Below are volume per atom and density of 9 crystals of three elements. None of the values is measured. They were computed in UPET 0.3.1 with PET-OMat-S. The mean atomic mass is not a calculated result. It follows from the formula.

| crystal | volume per atom (Å³) | density (g/cm³) | mean atomic mass (u) |
|---|---|---|---|
| ScTiB4 (Immm) | 9.3 | 4.1 | 23 |
| MnTlO3 (R3c) | 12.3 | 8.3 | 61 |
| Ti2CrSi6 (C222) | 13.3 | 4.4 | 35 |
| Zn3CdO4 (P3m1) | 13.5 | 5.7 | 47 |
| W3MoO12 (Cmmm) | 14.2 | 6.1 | 52 |
| GaFe3P (Pm-3m) | 14.5 | 6.2 | 54 |
| SrAuSi3 (I4mm) | 19.7 | 6.2 | 74 |
| SrVAs2 (P2_1/c) | 27.4 | 4.4 | 72 |
| La3InC (Pm-3m) | 28.8 | 6.3 | 109 |

- The highest density belongs to MnTlO3, at 8.3 g/cm³. The lowest belongs to ScTiB4, at 4.1 g/cm³.
- The trend is positive. A higher mean atomic mass usually comes with a higher density.
- SrVAs2 goes against this trend. Its mean atomic mass is higher than that of W3MoO12, 72 u against 52 u. Yet its density is lower, 4.4 g/cm³ against 6.1 g/cm³.
- SrVAs2 is the less dense crystal. Its mean atomic mass is higher than that of W3MoO12. The cause is volume. SrVAs2 has 27.4 Å³ per atom, W3MoO12 only 14.2 Å³. Density follows from mean atomic mass over volume per atom.
- Mean density: 6.7 g/cm³ for the 3 crystals that contain oxygen, 5.3 g/cm³ for all others.